**Mean nearest-neighbour distance and density across crystals of space group P4/mmm**

Here are calculated mean nearest-neighbour distance and density for 17 crystals of space group P4/mmm. The calculations were done with PET-OMat-S in UPET 0.3.1.

```
crystal     mean nearest-neighbour distance (Å)  density (g/cm³)
AlBN2                                     1.924              3.8
TiVCN                                     2.085              5.5
La2ScVO6                                  2.151              6.0
Sr2NbSnO6                                 2.220              5.7
Re6GeSnC2                                 2.228             15.7
MnNi2Si                                   2.428              7.1
CoCu                                      2.459              8.9
Ga2Co                                     2.506              7.5
ZnAl3Co12                                 2.524              7.7
Zn3Ni                                     2.561              7.9
Ti4Mn2BeOs                                2.601              7.6
TaCu6W                                    2.615             11.4
ZnGa2                                     2.634              6.2
RhIr                                      2.720             17.2
WMo2                                      2.743             13.1
ZnAlPd6                                   2.748             10.2
PdPt3                                     2.795             18.5
```

The largest mean nearest-neighbour distance in the table belongs to PdPt3 (2.795 Å), the smallest to AlBN2 (1.924 Å). On the whole, density rises with mean nearest-neighbour distance in this table, with some exceptions. ZnGa2 does not fit the trend. Compared with Re6GeSnC2, its mean nearest-neighbour distance is larger (2.634 Å against 2.228 Å), while its density is lower (6.2 g/cm³ against 15.7 g/cm³). I would not tell Sr2NbSnO6 and Re6GeSnC2 apart by mean nearest-neighbour distance (2.220 Å and 2.228 Å), but their density values, 5.7 g/cm³ and 15.7 g/cm³, differ clearly.